Here the calculated change in volume per atom and distance to the site's neighbours are shown for 12 germanium-doped crystals. The values come from r2SCAN calculations carried out in the unnamed plane-wave code.

```
crystal     crystal structure                      defect  change in volume (%)  mean distance to neighbours (Å)
SiC                    P6_3mc  Ge-doped, cell of 48 atoms                 3.516                           2.1415
CuPN2                   I-42d  Ge-doped, cell of 32 atoms                 5.995                           2.1657
Sc2AlSi2               P4/mbm  Ge-doped, cell of 30 atoms                 0.120                           2.6592
Si3C5                   P-43m  Ge-doped, cell of 64 atoms                 2.608                           1.9160
Al4Ga3AsP6                R3m  Ge-doped, cell of 42 atoms                 0.200                           2.4051
Al2GaB3N6                P3m1  Ge-doped, cell of 48 atoms                 3.185                           1.9205
Al5SbAs3P                 R3m  Ge-doped, cell of 40 atoms                 0.046                           2.4447
AlInBiAs                  R3m  Ge-doped, cell of 28 atoms                 0.064                           2.5757
AlBiO3                    R3c  Ge-doped, cell of 40 atoms                 0.576                           1.9028
InSn                CsCl type  Ge-doped, cell of 32 atoms                -0.505                           2.9675
Mg2C             antifluorite  Ge-doped, cell of 48 atoms                -0.443                           2.1861
Bi                       R-3m  Ge-doped, cell of 32 atoms                -0.855                           3.2049
```

The two ends of the change in volume per atom column are Ge-doped CuPN2, whose value of 5.995 % is the largest, and Ge-doped Bi, whose value of -0.855 % is the smallest. In this table, a larger change in volume per atom mostly goes along with a smaller distance to the site's neighbours. Ge-doped AlBiO3 and Ge-doped CuPN2 are one counterexample. The change in volume per atom of Ge-doped CuPN2 (5.995 %) is larger than that of Ge-doped AlBiO3 (0.576 %), but the distance to the site's neighbours of Ge-doped CuPN2 (2.1657 Å) is larger than that of Ge-doped AlBiO3 (1.9028 Å).